# Table of bulk modulus, shear modulus, minimum optical phonon frequency and maximum zone-centre phonon frequency without LO shift for crystals that contain cobalt

I calculated the bulk modulus, shear modulus, minimum optical phonon frequency and maximum zone-centre phonon frequency without LO shift of 10 crystals that contain cobalt with PET-OMat-S, using UPET, and the values are collected in the table below.

| crystal | bulk modulus (GPa) | shear modulus (GPa) | min. optical phonon at Γ (cm⁻¹) | max. phonon at Γ, no LO shift (cm⁻¹) |
|---|---|---|---|---|
| TiCo8W3 (P3m1) | 217.3 | 101.65 | -35 | 390.54 |
| Ti2NbAl3Co2 (Pmm2) | 134.1 | 56.97 | 145 | 344.92 |
| Co5RhW2 (Amm2) | 256.3 | 136.27 | 102 | 296.79 |
| Fe2Co2Ni (I4mm) | 167.5 | 48.70 | 108 | 292.48 |
| Fe3CoNi8 (Pmmm) | 169.5 | 95.32 | 114 | 278.83 |
| CoNi2Cu (I-4m2) | 184.2 | 77.06 | 199 | 278.00 |
| Mn6CoPt5 (Pmmm) | 126.5 | 51.21 | 65 | 272.66 |
| Co2NiIr (P2_1/m) | 201.7 | 108.73 | 94 | 261.82 |
| CoCuPt (I4mm) | 180.6 | 82.41 | 132 | 249.07 |
| KCo2Hg9 (P6/mmm) | 31.7 | 10.99 | 26 | 198.03 |

The spread in minimum optical phonon frequency is set by CoNi2Cu, at 199 cm⁻¹, and TiCo8W3, at -35 cm⁻¹. I looked for a trend between minimum optical phonon frequency and maximum zone-centre phonon frequency without LO shift, but the values look scattered. I averaged the minimum optical phonon frequency separately: 129 cm⁻¹ for the 4 crystals that contain nickel, and 72 cm⁻¹ for the rest.

If you see a negative frequency in the table, please read it as an imaginary one. I take that as a sign that the structure is not stable in this form.